Computed density of states near the Fermi level and degree of spin polarisation near the Fermi level, crystals that contain manganese

The table below lists the density of states near the Fermi level and degree of spin polarisation near the Fermi level of 11 crystals that contain manganese, which we calculate with AM05 in SIESTA 5.4.2. A relaxation with PBEsol provides the crystal structures for these calculations.

| crystal | DOS within 0.2 eV of the Fermi level (states/eV per atom) | degree of spin polarisation (%) |
|---|---|---|
| MnSi (P2_13) | 0.75 | 26 |
| HfMnGa2 (Cmmm) | 0.62 | 3 |
| ZrMnGa2 (Cmmm) | 0.62 | 2 |
| RbMnTe2 (I-4m2) | 0.40 | 100 |
| LaMn2Ge2 (I4/mmm) | 0.65 | 21 |
| MnFeNi6 (Fm-3m) | 0.82 | 27 |
| Ti2V2Mn2FeCo (P4mm) | 0.68 | 8 |
| Mn2SiGe (P2_1) | 0.75 | 33 |
| Mn2PI (R-3m) | 0.76 | 33 |
| MnInNi2 (Heusler) | 0.68 | 33 |
| Mn2Ni5Pt (P4/mmm) | 1.18 | 16 |

We find no clear link between density of states near the Fermi level and degree of spin polarisation near the Fermi level in these data. At the top of the range for density of states near the Fermi level stands Mn2Ni5Pt with 1.18 states/eV per atom. At the bottom stands RbMnTe2 with 0.40 states/eV per atom.